### Point defects in crystals that contain oxygen: change in volume per atom, maximum gap near the Fermi level and distance to the site's neighbours

Below are 10 point defects in crystals that contain oxygen. For each one the table gives the change in volume per atom, maximum gap near the Fermi level and distance to the site's neighbours, as calculated with PBEsol in the unnamed code.

```
crystal   crystal structure                                          defect  change in volume (%)  max. gap near the Fermi level (eV)  mean distance to neighbours (Å)
Cu2O                  Pn-3m                                        3.12% Be                 -1.12                                0.47                             1.53
BaZrO3     cubic perovskite                      Hf-doped, cell of 40 atoms                 -0.20                                3.21                             2.08
YAlO3                   R32                                         2.38% N                  0.29                                2.94                             2.09
KNaTa2O6             P4/mmm                       N-doped, cell of 40 atoms                  0.42                                1.22                             2.02
SiO2                 rutile  12.5% N, +1% biaxial strain in the (001) plane                  1.05                                3.73                             1.81
ZnO                wurtzite                      Au-doped, cell of 36 atoms                  1.48                                0.50                             2.24
Ta2O5                  Cmmm                                          25% Sn                  2.45                                2.41                             2.05
LiNbO3                  R3c                      Ag-doped, cell of 40 atoms                  2.75                                2.42                             2.45
BiVO4                I4_1/a                                        6.25% Cl                  5.76                                1.79                             2.33
NaHO                 P2_1/m                                        6.25% Ba                 12.05                                2.49                             2.77
```

Of all entries, SiO2 with 12.5% N has the largest maximum gap near the Fermi level at 3.73 eV, and Cu2O with 3.12% Be has the smallest maximum gap near the Fermi level at 0.47 eV. No clear pattern connects maximum gap near the Fermi level with distance to the site's neighbours across the table.